**Crystals of the CsCl type: calculated density and lattice parameter a**

Using PBE as implemented in VASP, we computed the density and lattice parameter a of 9 crystals of the CsCl type. The table below summarizes these values. The mean atomic mass in the table is not a calculated result, but follows directly from the chemical formula.

```
crystal  density (g/cm³)   a (Å)  mean atomic mass (u)
BiSe                9.37  3.7099                143.98
BaY                 4.27  4.4491                113.12
GeI                 6.13  3.7805                 99.77
AgCl                5.91  3.4276                 71.66
PdCl                6.90  3.2448                 70.94
BeAs                4.95  3.0418                 41.97
CaC                 2.84  3.1247                 26.04
AlO                 3.37  2.7839                 21.49
LiCl                2.02  3.2645                 21.20
```

Crystals with a higher density tend to have a higher mean atomic mass as well. The trend does not hold for PdCl and BaY. Although the density of PdCl, 6.90 g/cm³, is higher than that of BaY, 4.27 g/cm³, its mean atomic mass is lower, at 70.94 u against 113.12 u. Although the atoms of BaY are heavier, it is the less dense of the two, because they take up more room, with a volume per atom of 44.0 Å³ against 17.1 Å³ for PdCl. The density ranges from 2.02 g/cm³ for LiCl up to 9.37 g/cm³ for BiSe.